Band gaps of crystals of space group Cm: calculated values

I ran PBEsol calculations in FLEUR for 9 crystals of space group Cm, and the table gives their band gaps. Before these calculations, I relaxed the crystal structures with PBE. The mean atomic mass column is derived from the formulas, not from the calculations.

\begin{tabular}{lrr}
\hline
crystal & band gap (eV) & mean atomic mass (u) \\
\hline
NiAuPdPt & 0.000 & 139.3 \\
MgZnCdPbTe4 & 1.336 & 115.0 \\
Sc2Sn2Te5 & 0.506 & 107.3 \\
MgCdTe2 & 1.256 & 98.0 \\
Sc2Ge2Te5 & 0.683 & 97.0 \\
Ni3Sn3Sb & 0.000 & 93.4 \\
Ta2Nb2AsP3 & 0.000 & 89.4 \\
TaNbC2 & 0.000 & 74.5 \\
Y2GaInN4 & 0.789 & 52.3 \\
\hline
\end{tabular}

I split the table into the 4 crystals that contain tellurium and the others. The mean band gap is 0.945 eV in the first group and 0.158 eV in the second. There is no clear trend linking the band gap to the mean atomic mass in these results.

Calculations of this kind do not show whether all of these crystals can be made, and some of them exist only on paper.